We report the density, volume per atom and minimum direct gap of 9 crystals that contain oxygen. All values were obtained from vdW-DF calculations performed with SIESTA 5.4.2.

```
crystal                    density (g/cm³)  volume per atom (Å³)  minimum direct gap (eV)
CaVAsO6 (Cm)                         3.212                15.047                     2.24
CaTiO3 (cubic perovskite)            3.750                12.039                     2.34
CuScO2 (P6_3/mmc)                    4.313                13.524                     2.57
AlCuO2 (P6_3/mmc)                    4.792                10.614                     2.48
NbAlO4 (P-4m2)                       4.882                10.425                     2.04
Zr3HfO8 (P-4m2)                      6.730                11.928                     4.02
ScNbPb2O6 (Amm2)                     7.245                14.858                     2.83
SrHf2SnO6 (Amm2)                     7.384                14.826                     3.48
HfO2 (Pca2_1)                        9.983                11.670                     4.53
```

With some exceptions, the crystals with a larger minimum direct gap also show a higher density. A counterexample is given by CaTiO3 and NbAlO4. With a minimum direct gap of 2.34 eV, CaTiO3 exceeds NbAlO4 (2.04 eV) in this respect, but its density, 3.750 g/cm³, is lower than the 4.882 g/cm³ found for NbAlO4. The minimum direct gap ranges from 2.04 eV for NbAlO4 to 4.53 eV for HfO2. The 3 crystals that contain hafnium have a mean minimum direct gap of 4.01 eV, compared with 2.42 eV for the remaining entries.

The present calculations do not address whether each of these crystals can be prepared, and certain of them are purely hypothetical.